The table below lists the formation energy and lattice parameter a of 9 crystals of space group P4_322, all calculated with PBE+U in VASP. Not every crystal here is necessarily makeable, and these calculations cannot settle that. Some exist only on paper.

```json
[
  {"crystal": "LiNbFeO4", "formation energy (eV/atom)": -2.51, "a (Å)": 6.301},
  {"crystal": "NaTaCoO4", "formation energy (eV/atom)": -2.50, "a (Å)": 6.364},
  {"crystal": "LiNbCoO4", "formation energy (eV/atom)": -2.45, "a (Å)": 6.164},
  {"crystal": "LiNbNiO4", "formation energy (eV/atom)": -2.41, "a (Å)": 6.050},
  {"crystal": "NaNbNiO4", "formation energy (eV/atom)": -2.26, "a (Å)": 6.343},
  {"crystal": "TaNiAgO4", "formation energy (eV/atom)": -1.95, "a (Å)": 6.486},
  {"crystal": "VTlSbO4", "formation energy (eV/atom)": -1.68, "a (Å)": 6.868},
  {"crystal": "VAgSbO4", "formation energy (eV/atom)": -1.53, "a (Å)": 6.547},
  {"crystal": "NaCoBiO4", "formation energy (eV/atom)": -1.45, "a (Å)": 6.457}
]
```

There is a general tendency for the lattice parameter a to be larger in crystals whose formation energy is higher. Exceptions exist. For LiNbNiO4, the formation energy is -2.41 eV/atom and the lattice parameter a 6.050 Å, for LiNbFeO4 they are -2.51 eV/atom and 6.301 Å, so the formation energy of LiNbNiO4 is higher while its lattice parameter a is smaller.